We calculated the density and volume per atom of 10 crystals that contain cobalt with r2SCAN, using VASP, and collect the results in the table below. Unlike the other columns, the mean atomic mass does not result from the calculations and is obtained from the formula alone.

| crystal | structure | mean atomic mass (u) | density (g/cm³) | volume per atom (Å³) |
|---|---|---|---|---|
| CoHO2 | Cmcm | 22.98 | 5.08 | 7.518 |
| CoNi2RuSi8 | R-3m | 41.84 | 5.24 | 13.250 |
| TiAlCo4 | F-43m | 51.76 | 7.41 | 11.600 |
| AlGa2Co3 | I4/mmm | 57.20 | 8.33 | 11.398 |
| AlCo2Ge2 | P-3m1 | 58.02 | 7.29 | 13.209 |
| Co4Ni5Mo3 | P4/mmm | 68.09 | 9.85 | 11.475 |
| FeCoRuGe | F-43m | 72.12 | 9.55 | 12.535 |
| Nb4CoSi | P4/mcc | 76.44 | 7.99 | 15.889 |
| In3Co3Ni2Pd4 | P3m1 | 88.69 | 9.97 | 14.769 |
| La2In8Co | P4/mmm | 114.12 | 7.65 | 24.758 |

With a volume per atom of 24.758 Å³, La2In8Co stands at the upper end of the range, while CoHO2, at 7.518 Å³, marks the lower end. In general, the mean atomic mass increases with the volume per atom, so that a larger volume per atom mostly goes along with a higher mean atomic mass. For CoNi2RuSi8 and Co4Ni5Mo3 the trend is reversed: CoNi2RuSi8 has the larger volume per atom of the two (13.250 Å³ against 11.475 Å³), while its mean atomic mass is lower (41.84 u against 68.09 u).